# The minimum direct gaps of crystals of space group R-3m

Calculations with TPSS in VASP give the minimum direct gaps of the 7 crystals of space group R-3m listed in the table below. The structures used here are not relaxed with the present method but had been relaxed earlier with r2SCAN. The mean atomic mass needs no calculation of this kind, since the formula determines it.

| crystal | minimum direct gap (eV) | mean atomic mass (u) |
|---|---|---|
| TaAgN2 | 1.2 | 79 |
| TaAuN2 | 0.4 | 101 |
| TaCuN2 | 0.9 | 68 |
| CuBiS2 | 0.9 | 84 |
| ZrHfO4 | 3.8 | 56 |
| HfTiO4 | 2.0 | 48 |
| B | 1.9 | 11 |

- A larger minimum direct gap mostly goes together with a lower mean atomic mass in this table, although some crystals depart from this.
- Compare ZrHfO4 with B. The minimum direct gap is 3.8 eV for ZrHfO4 and 1.9 eV for B, so that of ZrHfO4 is larger. Even so, the mean atomic mass of ZrHfO4, 56 u, is higher than that of B, 11 u.
- Taking the 3 crystals that contain tantalum on their own, we find a mean minimum direct gap of 0.8 eV. For the remaining crystals the mean is 2.1 eV.